Below you will find 11 crystals that contain tin. Their shear modulus, electronic permittivity and elastic constant C33 were calculated with PBE, and VASP was the program used.

```
crystal    structure  shear modulus (GPa)  electronic relative permittivity  C33 (GPa)
Si3SnC4         P3m1                144.0                              7.81      457.7
Si5GeSnC5         R3                126.1                              9.39      386.0
Sr2HfSnO6       P4/m                 91.0                              4.28      308.5
Mg2SiSnO6         R3                 90.3                              3.58      252.6
SnSiO4      I4_1/amd                 83.9                              3.97      413.1
ZrSnPb2O6     P4/mmm                 77.9                              6.50      270.3
MgSnO3           R-3                 74.3                              3.89      221.2
Sc2SnPbO6        R-3                 56.5                              4.91      202.2
Rb2SnF6        P-3m1                  9.6                              2.10       31.4
SnO2          P3_221                  6.6                              3.65       43.8
SnO2             R32                  5.5                              2.65       76.1
```

Next, compare electronic permittivity and elastic constant C33. In this table, a higher electronic permittivity usually goes along with a higher elastic constant C33. Exceptions do occur, such as ZrSnPb2O6 compared with SnSiO4. With 6.50 against 3.97, ZrSnPb2O6 has the higher electronic permittivity, but its elastic constant C33 (270.3 GPa) is lower than that of SnSiO4 (413.1 GPa).

Two crystals, Mg2SiSnO6 and SnO2 (P3_221), have nearly equal electronic permittivity (3.58, 3.65). Their elastic constant C33, on the other hand, is clearly different: 252.6 GPa compared with 43.8 GPa. A quick scan shows that the electronic permittivity ranges from 2.10 for Rb2SnF6 up to 9.39 for Si5GeSnC5.